**Computed density of states near the Fermi level, formation energy, mean nearest-neighbour distance and density of crystals of four elements**

Listed here are 15 crystals of four elements together with their density of states near the Fermi level, formation energy, mean nearest-neighbour distance and density. The calculations used PBEsol as implemented in VASP.

```
crystal              DOS within 0.2 eV of the Fermi level (states/eV per atom)  formation energy (eV/atom)  mean nearest-neighbour distance (Å)  density (g/cm³)
Li2SnPbO4 (P-6m2)                                                        0.150                     -1.5004                                 2.11             5.86
CaLaMn2O6 (Fm-3m)                                                        0.186                     -2.5735                                 2.05             5.86
TiNbPb2O6 (P4/mmm)                                                       0.242                     -2.2750                                 2.13             8.55
AlSb2P2N (P3m1)                                                          0.280                      0.2044                                 2.34             4.58
HfTi3Si3Ge (Pm)                                                          0.285                     -0.8023                                 2.52             6.47
InSbAsP (Pmm2)                                                           0.298                     -0.0017                                 2.71             6.35
TaNbMo2C2 (P3m1)                                                         0.355                     -0.4068                                 2.13            10.46
NiCu2PdSn4 (P-3m1)                                                       0.373                     -0.2576                                 2.59             8.74
Ca3Zr3In2C2 (P-4m2)                                                      0.379                     -0.2907                                 2.51             5.14
TaNbCrN3 (P3m1)                                                          0.396                     -0.9521                                 2.12            10.36
Au2PdSn2Sb (P-4m2)                                                       0.426                     -0.0668                                 2.80            10.49
Sc2CuGeN4 (P-6m2)                                                        0.435                     -0.6098                                 2.01             4.85
Nb3VC2N2 (P3m1)                                                          0.577                     -0.7810                                 2.18             7.61
TiAg2HgO4 (P-3m1)                                                        0.944                     -0.9897                                 2.04             7.99
VFeCu2Sb2 (P4mm)                                                         1.198                      0.2212                                 2.63             8.29
```

The formation energy is highest for VFeCu2Sb2 and lowest for CaLaMn2O6, at 0.2212 eV/atom and -2.5735 eV/atom respectively. On the whole, mean nearest-neighbour distance follows formation energy: where the formation energy is higher, the mean nearest-neighbour distance tends to be larger. The trend does not hold for Sc2CuGeN4 and TiNbPb2O6. Although the formation energy of Sc2CuGeN4 is higher (-0.6098 eV/atom versus -2.2750 eV/atom), its mean nearest-neighbour distance is smaller (2.01 Å versus 2.13 Å). For the 4 entries that contain oxygen, the mean formation energy comes to -1.8346 eV/atom, while the rest come to -0.3403 eV/atom.